The following table holds the maximum lasting d-shell moment and maximum instantaneous d-shell moment of 8 crystals that contain tellurium. The values come from calculations in w2dynamics 1.1.5 on the bands of Quantum ESPRESSO 7.5 with PBEsol+DMFT. All calculations start from structures relaxed earlier with rVV10. The DMFT results are for the paramagnetic state at 600 K. The mean atomic mass follows from the chemical formula and is not a result of the calculations.

| crystal | max. lasting moment of a d shell (μB) | mean atomic mass (u) | max. instantaneous moment of a d shell (μB) |
|---|---|---|---|
| ZnCoTe2 (P-4m2) | 2.821 | 94.9 | 2.86 |
| Ti3Te5Se (R3) | 0.107 | 95.6 | 1.53 |
| TiTe2 (R3m) | 0.121 | 101.0 | 1.53 |
| VTe2 (CdI2 type) | 1.230 | 102.0 | 2.21 |
| VCrTe4 (P-3m1) | 3.188 | 102.2 | 3.44 |
| CrTe2 (CdI2 type) | 3.193 | 102.4 | 3.45 |
| Mo3Te5Se (R3) | 0.071 | 111.6 | 1.81 |
| Zr2TiWTe8 (C2/m) | 0.120 | 119.6 | 1.57 |

As a tendency, the crystals with the larger maximum instantaneous d-shell moments also have the larger maximum lasting d-shell moments. The tendency does not hold for Mo3Te5Se compared with TiTe2. Although the maximum instantaneous d-shell moment of Mo3Te5Se is larger, at 1.81 μB against 1.53 μB, its maximum lasting d-shell moment of 0.071 μB is smaller than the 0.121 μB of TiTe2. Of all entries, CrTe2 has the largest maximum lasting d-shell moment (3.193 μB) and Mo3Te5Se the smallest maximum lasting d-shell moment (0.071 μB). Averaged over the 3 crystals that contain titanium, the maximum lasting d-shell moment is 0.116 μB. For the remaining crystals it is 2.101 μB.